Listed below are 6 films with (11-20) faces and their surface energy, net spin moment per atom and density of states near the Fermi level, each computed in VASP 6.6.1 with LDA.

| crystal | crystal structure | film | surface energy (J/m²) | net moment per atom (μB) | DOS within 0.2 eV of the Fermi level (states/eV per atom) |
|---|---|---|---|---|---|
| NiPd(11-20) | R-3m | 3.9 Å | 2.4 | 0.569 | 1.9 |
| NiPt(11-20) | R-3m | 6.7 Å | 2.6 | 0.458 | 1.8 |
| CoPt(11-20) | R-3m | 5.3 Å | 2.6 | 1.117 | 1.4 |
| CoAg(11-20) | WC type | 5.3 Å | 1.5 | 0.804 | 1.1 |
| TiClF(11-20) | P6_3/mmc | 6.1 Å | −0.2 | 0.128 | 0.9 |
| NaFeO2(11-20) | R-3m | 4.3 Å | 1.4 | 0.701 | 0.5 |

In general, the density of states near the Fermi level is higher where the surface energy is higher. Compare CoPt(11-20) and NiPd(11-20): the surface energy is higher for CoPt(11-20) (2.6 J/m² against 2.4 J/m²), whereas the density of states near the Fermi level of CoPt(11-20) is lower (1.4 states/eV per atom against 1.9 states/eV per atom). This does not follow the tendency. The lowest density of states near the Fermi level was calculated for NaFeO2(11-20), 0.5 states/eV per atom, whereas NiPd(11-20) reaches the highest density of states near the Fermi level in the set, 1.9 states/eV per atom.